Lattice parameter a and maximum zone-centre phonon frequency without LO shift across crystals of space group P3m1 that contain tin

Using GPAW 26.7.0 with LDA, the lattice parameter a and maximum zone-centre phonon frequency without LO shift were calculated for 7 crystals of space group P3m1 that contain tin, and the results are collected below.

| crystal | a (Å) | max. phonon at Γ, no LO shift (cm⁻¹) |
|---|---|---|
| Ge7Sn | 4.05 | 285.2 |
| Si2Ge3Sn | 4.02 | 397.5 |
| CdSnTeSe | 4.82 | 162.2 |
| Si5Sn | 3.94 | 487.6 |
| Si3Sn | 3.99 | 464.0 |
| Ge3Sn | 4.10 | 276.4 |
| Si2Ge2SnC | 3.16 | 740.9 |

In this table, maximum zone-centre phonon frequency without LO shift and lattice parameter a place the crystals in strictly opposite orders. Averaged over the 4 crystals that contain silicon, the lattice parameter a is 3.78 Å. For the remaining crystals the mean is 4.32 Å. In terms of lattice parameter a, CdSnTeSe (4.82 Å) and Si2Ge2SnC (3.16 Å) mark the two ends of the range.